## Survey of crystals that contain indium: bulk modulus, shear modulus and mean nearest-neighbour distance

This table gives calculated bulk modulus, shear modulus and mean nearest-neighbour distance for 17 crystals that contain indium. The method is PET-OMat-S, and the program is UPET.

| crystal | structure | bulk modulus (GPa) | shear modulus (GPa) | mean nearest-neighbour distance (Å) |
|---|---|---|---|---|
| YGaInAs3 | C2/m | 59.6 | 21 | 2.78 |
| Sc3Al3GaIn4BN12 | P3 | 150.0 | 68 | 1.93 |
| AlGaIn2As4 | Pmm2 | 54.2 | 30 | 2.56 |
| CsRbInAgCl6 | F-43m | 24.8 | 9 | 2.82 |
| BaAl2In2 | Imm2 | 42.4 | 16 | 2.97 |
| ScGa2InB4N8 | C2 | 225.3 | 118 | 1.72 |
| InAu10Bi | C2 | 110.2 | 15 | 2.90 |
| Al2GaIn2P5 | C2 | 71.6 | 41 | 2.42 |
| Sc5InN6 | R32 | 154.7 | 71 | 2.16 |
| Al2InB3SbAs5 | Cm | 75.4 | 47 | 2.23 |
| InCuSnBi | P3m1 | 38.5 | 9 | 2.83 |
| GaInAg2Te4 | Aem2 | 36.1 | 13 | 2.73 |
| InTe | CsCl type | 34.7 | 4 | 3.35 |
| Sc5In3N8 | Pmm2 | 179.7 | 112 | 2.26 |
| AlInAg2Se4 | Pm | 41.2 | 13 | 2.49 |
| Y2Ga9InN12 | P1 | 142.6 | 68 | 1.99 |
| In3BP4 | P-43m | 73.8 | 40 | 2.24 |

The mean nearest-neighbour distance ranges from 1.72 Å for ScGa2InB4N8 to 3.35 Å for InTe. As a rule, though not without exceptions, a larger mean nearest-neighbour distance goes with a lower shear modulus in this table.

Compare YGaInAs3 with AlInAg2Se4: a larger mean nearest-neighbour distance for YGaInAs3 (2.78 Å against 2.49 Å) comes with a higher shear modulus (21 GPa against 13 GPa). With almost equal mean nearest-neighbour distances (2.23 Å and 2.26 Å), Al2InB3SbAs5 and Sc5In3N8 still differ clearly in shear modulus, at 47 GPa and 112 GPa.